Change in volume per atom and density of states near the Fermi level across point defects in crystals that contain carbon

The following table gives change in volume per atom and density of states near the Fermi level for 10 point defects in crystals that contain carbon. The values were obtained from r2SCAN calculations performed with VASP.

| crystal | crystal structure | defect | change in volume (%) | DOS within 0.4 eV of the Fermi level (states/eV per atom) |
|---|---|---|---|---|
| V2AlC | P6_3/mmc | Si-doped, cell of 32 atoms | -0.83 | 0.5 |
| Nb2SnC | P6_3/mmc | Pb-doped, cell of 32 atoms | 0.57 | 0.5 |
| Ti3CN2 | P-3m1 | 8.33% Hf | 2.05 | 0.4 |
| Hf2Ta3C5 | R-3m | 20% O | -0.07 | 0.3 |
| Nb2PC | P6_3/mmc | 25% As | 1.33 | 0.3 |
| Zr3Ta4C7 | C2/m | 4.76% P | 2.18 | 0.3 |
| W2MoC3 | P-6m2 | 8.33% P | 3.31 | 0.2 |
| LiC6 | P6/mmm | 8.33% B | 4.38 | 0.1 |
| Si3C | C2/m | 25% B | 0.64 | 0.1 |
| Si4GeSn2C5 | P3m1 | 25% Bi | 17.94 | 0.1 |

Crystals with a larger change in volume per atom tend to have a lower density of states near the Fermi level. The tendency does not hold for Zr3Ta4C7 with 4.76% P compared with Si3C with 25% B. Although the change in volume per atom of Zr3Ta4C7 with 4.76% P is larger, 2.18 % as opposed to 0.64 %, its density of states near the Fermi level of 0.3 states/eV per atom is higher than the 0.1 states/eV per atom of Si3C with 25% B.

A further exception concerns Ti3CN2 with 8.33% Hf and Hf2Ta3C5 with 20% O. Ti3CN2 with 8.33% Hf has the larger change in volume per atom (2.05 % against -0.07 %), yet its density of states near the Fermi level (0.4 states/eV per atom) is higher than that of Hf2Ta3C5 with 20% O (0.3 states/eV per atom). Among the crystals listed, Si4GeSn2C5 with 25% Bi has the largest change in volume per atom (17.94 %) and Si-doped V2AlC the smallest (-0.83 %).